# Electron affinity and ionisation energy of films with (100) faces

The electron affinity and ionisation energy shown here for 15 films with (100) faces were obtained by calculation, with PBE as the method and CP2K 2026.2 as the program. The geometry of each crystal comes from an earlier relaxation with PBEsol.

```
crystal           crystal structure                    film  electron affinity (eV)  ionisation energy (eV)
SnSiO4(100)                  Pmn2_1                   4.4 Å                   6.939                     7.0
BiVO4(100)                   P4/nbm                   8.4 Å                   5.737                     7.0
Bi2Se2O(100)                 P4/nmm                   6.1 Å                   4.771                     4.8
CoSbS(100)                   Pmn2_1                   3.6 Å                   4.578                     4.8
Al4GaAs5(100)                   I-4                   4.5 Å                   4.574                     4.6
Sc2GaIn2N5(100)                   –  9 Å, Ga at the surface                   4.494                     4.6
GaInTe5(100)                    I-4                   4.0 Å                   4.337                     4.4
Sn2Pb3Te4Se(100)               I4mm                   6.7 Å                   4.140                     4.2
SiGe(100)                      Iba2        10.2 Å, H-capped                   4.046                     4.2
Al3In2AsP4(100)                Imm2                   4.0 Å                   3.832                     5.9
Si3Ge(100)                     C2/m        19.0 Å, H-capped                   3.759                     4.6
GaAl3N4(100)                 Pmn2_1                   4.7 Å                   3.591                     5.4
ScNbO4(100)                  Pmn2_1                   6.8 Å                   3.589                     6.1
ZnCl2(100)                   Pna2_1                   6.4 Å                   2.973                     7.4
YSc2InN4(100)                 I-4m2                   4.6 Å                   2.564                     3.6
```

The largest electron affinity in the table belongs to SnSiO4(100), at 6.939 eV, and the smallest to YSc2InN4(100), at 2.564 eV. In this set, the ionisation energy does not follow the electron affinity in any recognisable way. Among the crystals, 4 contain oxygen. Their mean electron affinity is 5.259 eV, whereas that of the others is 3.899 eV.